# Table of crystals that contain magnesium with maximum zone-centre phonon frequency without LO shift and bulk modulus

Here are 14 crystals that contain magnesium with their maximum zone-centre phonon frequency without LO shift and bulk modulus. These values come from PBEsol calculations run in VASP 6.6.1.

```
crystal       structure  max. phonon at Γ, no LO shift (cm⁻¹)  bulk modulus (GPa)
Mg2AsCl             R3m                                324.06                29.4
K2BaMgP2O8        P-3m1                               1089.08                81.6
MgGeS3              R-3                                365.77                77.3
MgAl2       cubic Laves                                439.75                64.7
MgCdTeSe           P3m1                                286.35                43.5
MgSe          rock salt                                190.49                65.5
MgGa2GeN4           I-4                                694.49               174.5
Cs2Mg2SbP          P4mm                                288.92                20.7
MgTiIn2N4         P-6m2                                581.59               152.5
MgZn5S6            Pmm2                                371.87                74.6
MgGa2Se4          I-42m                                287.30                38.9
MgCd2Te2Se         P3m1                                245.60                42.0
MgAlGaO4           Imma                                709.33               184.5
MgZnCd2Te4           Pm                                259.27                41.8
```

Of all the entries, Cs2Mg2SbP has the lowest bulk modulus (20.7 GPa), while MgAlGaO4 has the highest (184.5 GPa). On the whole, bulk modulus and maximum zone-centre phonon frequency without LO shift rise together here. Where the bulk modulus is higher, the maximum zone-centre phonon frequency without LO shift is usually higher as well. Compare MgSe with Mg2AsCl. Although MgSe has the higher bulk modulus, 65.5 GPa against 29.4 GPa, its maximum zone-centre phonon frequency without LO shift of 190.49 cm⁻¹ is lower than that of Mg2AsCl, 324.06 cm⁻¹. We see the same kind of exception with MgCd2Te2Se and Cs2Mg2SbP. Although the bulk modulus of MgCd2Te2Se is higher (42.0 GPa against 20.7 GPa), its maximum zone-centre phonon frequency without LO shift is lower: 245.60 cm⁻¹ for MgCd2Te2Se versus 288.92 cm⁻¹ for Cs2Mg2SbP. The 3 crystals that contain gallium have a mean bulk modulus of 132.6 GPa, and the rest have a mean of 63.1 GPa.